We start from 10 crystals that contain tin. For each of them the table gives the elastic constant C11 and bulk modulus, calculated at the PET-OMAD-S level with UPET 0.3.1.

```
crystal               C11 (GPa)  bulk modulus (GPa)
Rb2SnI6 (Fm-3m)              17                  12
SiSnPb2 (P3m1)               60                  38
Ge6SnPb5 (P-4m2)             63                  42
Ge2SnPb (P-4m2)              72                  44
Ge2Sn2TeSe3 (P4/mmm)        133                  47
Si9Sn (I-4m2)               143                  80
PdPtSnSb (P3m1)             155                 120
Sn3N4 (P31c)                186                 128
V2Sn (I4/mmm)               219                 151
Ta6AlSnC4 (P-6m2)           317                 206
```

- In this set, every crystal holds the same place in the ranking by bulk modulus as in the ranking by elastic constant C11.
- Among the crystals that contain lead, 3 in number, the bulk modulus averages 41 GPa. The other crystals average 106 GPa.
- No crystal in the table exceeds Ta6AlSnC4 in bulk modulus (206 GPa), and none falls below Rb2SnI6 (12 GPa).

Calculations of this kind do not tell us whether all of these crystals can be made, and some of them exist only on paper.